## Calculated volume per atom and density for crystals of space group P4/mmm

This section reports calculated values of the volume per atom and density for 7 crystals of space group P4/mmm. All calculations were carried out in GPAW at the PBEsol level.

```
crystal    volume per atom (Å³)  density (g/cm³)
AlCuAg2                    14.9             8.54
AlGaNi2                    11.9             7.49
Al3Pt                      15.4             7.45
Y2BiAs                     27.1             7.08
Sr2LaBiO6                  16.9             6.08
CsZn4AsP2                  21.4             5.16
Sr2TeO                     28.4             4.66
```

Of all crystals listed, Sr2TeO shows the largest volume per atom (28.4 Å³). At the other end of the range stands AlGaNi2, with 11.9 Å³. The data suggest an inverse link between density and volume per atom, in the sense that a smaller volume per atom is mostly found together with a higher density. A counterexample is provided by AlCuAg2 and AlGaNi2. The former has the higher density, 8.54 g/cm³ as opposed to 7.49 g/cm³, but the larger volume per atom, 14.9 Å³ as opposed to 11.9 Å³. The comparison between AlCuAg2 and AlGaNi2 shows that volume per atom alone does not determine density. The atoms of AlCuAg2 are heavier on average, at 76.57 u as opposed to 53.52 u, and this is why AlCuAg2 is the denser crystal despite its larger volume per atom. The 3 crystals that contain aluminium have a mean volume per atom of 14.1 Å³, compared with 23.4 Å³ for the remaining ones.